This page collects calculated net spin moments per atom for 7 crystals that contain nickel. The calculations were carried out in GPAW at the LDA level. The crystal structures had been relaxed with r2SCAN before these calculations. The mean atomic mass column is obtained from the formula alone, not from the calculations.

| crystal | net moment per atom (μB) | mean atomic mass (u) |
|---|---|---|
| VCo2Ni (R-3m) | 0.000 | 56.88 |
| AlNiCu3 (Cm) | 0.000 | 55.26 |
| V2NiPt5Si8 (Pm) | 0.034 | 85.04 |
| FeNiPt2 (P3m1) | 0.969 | 126.17 |
| Al2Ni2Cu3Ag3 (Pm) | 0.001 | 68.56 |
| MnNi6Sn (Fm-3m) | 0.550 | 65.73 |
| Co6NiPt (P-6m2) | 1.359 | 75.92 |

A mean net spin moment per atom of 0.787 μB is found for the 3 crystals that contain platinum, compared with 0.138 μB for the rest. When the crystals are compared by net spin moment per atom, those with the larger values are mostly found to have a higher mean atomic mass too. This does not hold for every pair. MnNi6Sn has a larger net spin moment per atom than V2NiPt5Si8 (0.550 μB against 0.034 μB), but a lower mean atomic mass (65.73 u against 85.04 u).